Below are the surface energy and mean nearest-neighbour distance of 13 films with (001) faces that contain indium, all computed with PET-MAD-S 1.6 using UPET.

\begin{tabular}{lrrrr}
\hline
crystal & crystal structure & film & surface energy (J/m²) & mean nearest-neighbour distance (Å) \\
\hline
Sc2InN3(001) & Immm & 14.4 Å & 2.866 & 2.183 \\
GaInO3(001) & C2/m & 11.8 Å & 1.576 & 1.888 \\
In2MoO6(001) & P4\_2/mnm & 9.6 Å & 1.396 & 1.956 \\
ScInN2(001) & I4\_1/amd & 6.8 Å & 1.145 & 2.215 \\
YInN2(001) & I4\_1/amd & 4.6 Å & 1.078 & 2.273 \\
InN(001) & rock salt & 11.6 Å & 0.950 & 2.310 \\
Ca3In2As4(001) & Pnnm & 8.7 Å & 0.886 & 2.732 \\
GaInS3(001) & C2/m & 14.0 Å & 0.810 & 2.346 \\
In(001) & bcc & 7.6 Å & 0.427 & 3.201 \\
InAs(001) & rock salt & 8.5 Å & 0.416 & 2.779 \\
AlIn6(001) & C2/m & 9.4 Å & 0.405 & 3.079 \\
InAu3Sb2(001) & I4/mmm & 8.6 Å & 0.205 & 2.772 \\
InCl(001) & Cmcm & 11.2 Å & 0.171 & 2.816 \\
\hline
\end{tabular}

Sc2InN3(001) has the highest surface energy in the table, 2.866 J/m², and InCl(001) the lowest surface energy, 0.171 J/m². A larger mean nearest-neighbour distance tends to go with a lower surface energy. One exception is In(001) compared with InAu3Sb2(001): a larger mean nearest-neighbour distance (3.201 Å against 2.772 Å), but a higher surface energy (0.427 J/m² against 0.205 J/m²). Crystals that contain nitrogen (4 in the table) average 1.510 J/m² in surface energy, the rest 0.699 J/m².